Shear modulus and elastic constant C13 of crystals of space group P-6m2, calculated values

Using MACE at the MACE-MPA-0 level, I obtained the shear modulus and elastic constant C13 of 15 crystals of space group P-6m2, as listed below.

| crystal | shear modulus (GPa) | C13 (GPa) |
|---|---|---|
| ScNbBr2N2 | 16 | 29.9 |
| Y2Te2Se | 16 | 6.5 |
| Ni2Pt2SiGe | 29 | 151.1 |
| Na6CS | 5 | 10.7 |
| Fe2SiGe | 90 | 76.0 |
| Au2SnBi | 12 | 56.6 |
| GaInPt4 | 23 | 124.7 |
| Na2SrSnO4 | 17 | 27.0 |
| Sc4GaIn | 41 | 35.6 |
| Co5Pd3 | 68 | 100.7 |
| MnCo3 | 92 | 89.2 |
| HfTiCN | 137 | 118.9 |
| Nb2WCN2 | 110 | 212.6 |
| TiNbCo6 | 78 | 128.2 |
| HfCo6Si2Ge4 | 93 | 104.1 |

In most cases, the crystal with the higher shear modulus also has the higher elastic constant C13. The tendency does not hold for Fe2SiGe and GaInPt4: although the shear modulus of Fe2SiGe (90 GPa) is higher than that of GaInPt4 (23 GPa), the elastic constant C13 of Fe2SiGe (76.0 GPa) is lower than that of GaInPt4 (124.7 GPa).

In this table HfTiCN has the highest shear modulus, 137 GPa, and Na6CS the lowest, 5 GPa. Of the crystals in the table, 3 contain nitrogen. Their mean shear modulus is 88 GPa, against 47 GPa for the remaining ones.